For 11 crystals of space group R32 I computed the density of states near the Fermi level, density, band gap and volume per atom with r2SCAN. The calculations were carried out in VASP 6.6.1, and the table summarizes the results.

| crystal | DOS within 0.2 eV of the Fermi level (states/eV per atom) | density (g/cm³) | band gap (eV) | volume per atom (Å³) |
|---|---|---|---|---|
| Nb2VN3 | 0.11 | 7.6 | 0.0 | 10.15 |
| SrNbAl2O6 | 0.46 | 5.4 | 0.0 | 10.18 |
| LaTi2BiO6 | 0.40 | 7.3 | 0.0 | 12.23 |
| Ni3S2 | 0.40 | 6.1 | 0.0 | 13.12 |
| Cr3Mo3Ge2 | 0.63 | 9.1 | 0.0 | 13.49 |
| IrRu5 | 0.82 | 14.1 | 0.0 | 13.66 |
| Au5Pd | 0.30 | 17.6 | 0.0 | 17.14 |
| Hf3Mo3Sn2 | 0.91 | 11.7 | 0.0 | 18.76 |
| Mg5In | 0.38 | 2.9 | 0.0 | 22.35 |
| Mg5Pb | 0.40 | 3.9 | 0.0 | 23.35 |
| ZnIn5 | 0.43 | 7.2 | 0.0 | 24.75 |

- The volume per atom ranges from 10.15 Å³ for Nb2VN3 to 24.75 Å³ for ZnIn5.
- In this table I find no clear relation between the volume per atom and the density of states near the Fermi level.
- A similar volume per atom does not imply a similar density of states near the Fermi level here. The volume per atom of Nb2VN3 is 10.15 Å³ and that of SrNbAl2O6 is 10.18 Å³, but their densities of states near the Fermi level are 0.11 states/eV per atom and 0.46 states/eV per atom.